## A table of density, longitudinal speed of sound, elastic constant C33 and transverse speed of sound for crystals that contain platinum

I calculated the density, longitudinal speed of sound, elastic constant C33 and transverse speed of sound of 10 crystals that contain platinum with PET-OMAD-S, using UPET, and the values are collected below.

```
crystal     structure  density (g/cm³)  longitudinal speed of sound (km/s)  C33 (GPa)  transverse speed of sound (km/s)
PtRu2       CdI2 type             15.8                               5.642        530                             3.137
PtSn3SeS7         R3m              5.2                               3.638         90                             2.116
LiZnPt2        P4/mmm             14.6                               3.932        212                             1.985
Ag5Pt3           R-3m             14.8                               3.998        250                             1.892
PtSn        NiAs type             13.0                               3.873        276                             1.885
GaPt3          I4/mcm             18.5                               4.079        298                             1.866
PtS          P4_2/mmc             10.3                               4.111        291                             1.685
Pt6Si2Ge          P-6             16.4                               4.116        238                             1.667
Li2Cd4AuPt        R3m             10.3                               2.989        143                             1.327
NaPt4Sb2         R-3m             12.7                               2.600         43                             1.121
```

At the top of the range in elastic constant C33 is PtRu2 with 530 GPa, at the bottom NaPt4Sb2 with 43 GPa. Most crystals with a higher longitudinal speed of sound also have a higher elastic constant C33. One exception is Pt6Si2Ge: its longitudinal speed of sound is higher than that of PtSn (4.116 km/s against 3.873 km/s), yet its elastic constant C33 is lower (238 GPa against 276 GPa).